This table holds calculated minimum direct gap and electron affinity for 11 films that contain strontium. The method is HSE06, the unnamed program.

| crystal | crystal structure | film | minimum direct gap (eV) | electron affinity (eV) |
|---|---|---|---|---|
| SrB2C2(100) | I4/mcm | 10.8 Å | 2.16 | 3.01 |
| Sr2TiO4(100) | I4/mmm | 7.7 Å | 4.10 | 1.06 |
| Sr2ZnBiP(010) | P2_1/m | 4.5 Å | 1.66 | 2.72 |
| Sr5TeSe4(100) | I4/m | 9.9 Å | 3.21 | 1.94 |
| SrO2(100) | Cmcm | 12.9 Å | 3.99 | 1.11 |
| SrCa4O5(010) | C2/m | 6.8 Å | 3.27 | 1.10 |
| SrMg2As2(10-11) | P-3m1 | 16.9 Å | 2.18 | 2.11 |
| SrN6(010) | Fddd | 11.5 Å | 4.94 | 1.58 |
| SrZnO2(010) | Pnma | 5.0 Å | 2.50 | 2.33 |
| Sr2SnO4(110) | Cmce | 13.0 Å | 4.06 | 2.25 |
| SrAlGaSe4(100) | P4/nbm | 15.3 Å | 3.08 | 3.70 |

As a rule, where the minimum direct gap is larger, the electron affinity is smaller. One exception is SrN6(010). Its minimum direct gap is larger than that of SrCa4O5(010), 4.94 eV against 3.27 eV, but its electron affinity is larger, 1.58 eV against 1.10 eV.